### A table of calculated change in volume per atom, density of states near the Fermi level and distance to the site's neighbours for point defects in crystals that contain aluminium

The table lists the change in volume per atom, density of states near the Fermi level and distance to the site's neighbours of 8 point defects in crystals that contain aluminium, calculated with PBEsol in the unnamed code.

```
crystal     crystal structure                      defect  change in volume (%)  DOS within 0.4 eV of the Fermi level (states/eV per atom)  mean distance to neighbours (Å)
Ti2AlN               P6_3/mmc  Co-doped, cell of 32 atoms                 −1.16                                                       0.49                             2.86
Ti3AlC2              P6_3/mmc   V-doped, cell of 48 atoms                 −0.68                                                       0.32                             1.99
Ti6AlSiC4               P-6m2   O-doped, cell of 48 atoms                 −0.48                                                       0.33                             2.13
ZrAl2Ga                I4/mmm  Zn-doped, cell of 36 atoms                  0.02                                                       0.36                             2.90
AlNi3              Cu3Au type                      25% Ge                  0.12                                                       0.92                             2.49
AlP                 NiAs type                    4.17% Si                  0.53                                                       0.22                             2.56
Ti4NbAl2C3                R3m   S-doped, cell of 40 atoms                  1.76                                                       0.39                             2.28
Al3CoNi2                P-3m1                      25% Au                  6.26                                                       0.55                             2.61
```

Among these crystals, the change in volume per atom was largest for Al3CoNi2 with 25% Au, with 6.26 %, and smallest for Co-doped Ti2AlN, with −1.16 %. The values gave no indication of a clear link between the density of states near the Fermi level and the change in volume per atom.